**Crystals of four elements compared by Young's modulus and formation energy**

For 13 crystals of four elements, Young's modulus and formation energy were calculated with PET-MAD-S 1.6, using UPET. The results are collected below. The mean atomic mass is not a calculated result. It follows from the chemical formula.

\begin{tabular}{lrrrr}
\hline
crystal & structure & Young's modulus (GPa) & mean atomic mass (u) & formation energy (eV/atom) \\
\hline
Sr2InCdHg4 & R-3m & 22.5 & 150.60 & -0.4428 \\
Mg2Zn3CdTe6 & P3m1 & 45.3 & 93.56 & -0.7389 \\
Rb2CdPbF6 & P4/mmm & 48.0 & 60.45 & -2.6862 \\
KSc2AgSe4 & P2/m & 52.0 & 69.10 & -1.5335 \\
MgZn3Hg2Se6 & Cc & 55.4 & 91.29 & -0.7550 \\
AlIn2As2P & Imm2 & 81.5 & 72.91 & -0.4534 \\
Na2LiSb3S6 & P2/m & 84.2 & 50.88 & -0.7081 \\
Al3GaSbAs3 & Pm & 92.0 & 62.15 & -0.4694 \\
BeCdSn2P4 & I-4 & 95.3 & 60.34 & -0.2212 \\
Ti2NbSi2Ge & P2/m & 133.7 & 52.91 & -0.4489 \\
Y2ScInN4 & Cm & 252.6 & 49.20 & -1.5220 \\
TaNbMoSi6 & P2 & 345.3 & 59.81 & -0.4567 \\
ZrTiMo2N4 & Pmm2 & 392.2 & 48.38 & -1.0973 \\
\hline
\end{tabular}

Crystals with higher mean atomic masses mostly have lower Young's moduli. AlIn2As2P and Rb2CdPbF6 go against this. AlIn2As2P has the higher mean atomic mass (72.91 u against 60.45 u), yet its Young's modulus, 81.5 GPa, is higher than that of Rb2CdPbF6, 48.0 GPa. With mean atomic masses of 60.45 u and 59.81 u, Rb2CdPbF6 and TaNbMoSi6 are close in mean atomic mass. Their Young's moduli, 48.0 GPa and 345.3 GPa, differ clearly.